### Computed bulk modulus, elastic constant C13, elastic constant C33 and volume per atom for a set of crystals of space group I4/mmm

This table collects the calculated bulk modulus, elastic constant C13, elastic constant C33 and volume per atom of 14 crystals of space group I4/mmm. UPET 0.3.1 serves for all calculations, which use PET-OMat-S.

| crystal | bulk modulus (GPa) | C13 (GPa) | C33 (GPa) | volume per atom (Å³) |
|---|---|---|---|---|
| K5Sr2Bi3 | 14.0 | 9 | 22 | 45.38 |
| Ba2CaN2 | 39.4 | 36 | 79 | 26.81 |
| Th2BiN2 | 66.7 | 40 | 80 | 23.65 |
| CoNi2Sn6 | 78.9 | 50 | 136 | 20.33 |
| TaAl2Co | 138.8 | 114 | 167 | 14.82 |
| V2W | 206.3 | 160 | 303 | 14.30 |
| CoNi4Si10 | 144.1 | 123 | 183 | 13.15 |
| Y2Sc3N5 | 170.0 | 86 | 332 | 12.91 |
| Cr2Al | 106.2 | 57 | 238 | 12.86 |
| ZrHf4N5 | 251.9 | 122 | 513 | 11.75 |
| HfTa2C3 | 282.8 | 117 | 618 | 11.61 |
| Hf2VC3 | 240.8 | 104 | 519 | 11.47 |
| Mn3Fe2 | 182.7 | 161 | 219 | 11.11 |
| Ta2Nb3CN4 | 292.4 | 139 | 505 | 11.10 |

Ta2Nb3CN4 has the highest bulk modulus in the table (292.4 GPa), and K5Sr2Bi3 has the lowest bulk modulus (14.0 GPa). A higher elastic constant C33 mostly goes with a higher bulk modulus in this set. Cr2Al and CoNi4Si10 illustrate a departure: the elastic constant C33 is 238 GPa for Cr2Al and 183 GPa for CoNi4Si10, but the bulk modulus of Cr2Al (106.2 GPa) is lower than that of CoNi4Si10 (144.1 GPa). We split the table into the 3 crystals that contain carbon and the others. Their mean bulk modulus is 272.0 GPa and 127.2 GPa, respectively.